Table of effective hole mass and formation energy for crystals of space group C2/m that contain nitrogen

The table below gives the effective hole mass and formation energy of 13 crystals of space group C2/m that contain nitrogen, which I calculated with PBE in VASP.

| crystal | hole mass (mₑ) | formation energy (eV/atom) |
|---|---|---|
| SiPb2N2Cl2 | 1.314 | -0.38 |
| ScAl2In2N5 | 0.703 | -0.60 |
| YScGaN3 | 0.429 | -1.13 |
| YAl5N6 | 0.506 | -1.14 |
| Sc2Al2GaN5 | 0.473 | -1.18 |
| Y2ScInN4 | 0.647 | -1.23 |
| Y2ScAl3N6 | 0.457 | -1.31 |
| Y6AlGaN8 | 0.461 | -1.34 |
| Y5InN6 | 0.531 | -1.39 |
| Y6ScInN8 | 0.505 | -1.48 |
| Sc4GaN5 | 0.431 | -1.50 |
| Y6AlN7 | 0.394 | -1.52 |
| YSc6GaN8 | 0.360 | -1.60 |

As a rule, a larger effective hole mass goes with a higher formation energy in this table, with some exceptions. The tendency does not hold for Y5InN6 and YScGaN3. Although Y5InN6 has the larger effective hole mass, 0.531 mₑ compared with 0.429 mₑ, its formation energy of -1.39 eV/atom is lower than the -1.13 eV/atom of YScGaN3. Among the 9 entries that contain yttrium, the formation energy averages -1.35 eV/atom. The remaining crystals average -0.92 eV/atom. At the top end of formation energy is SiPb2N2Cl2 with -0.38 eV/atom. At the bottom end is YSc6GaN8 with -1.60 eV/atom.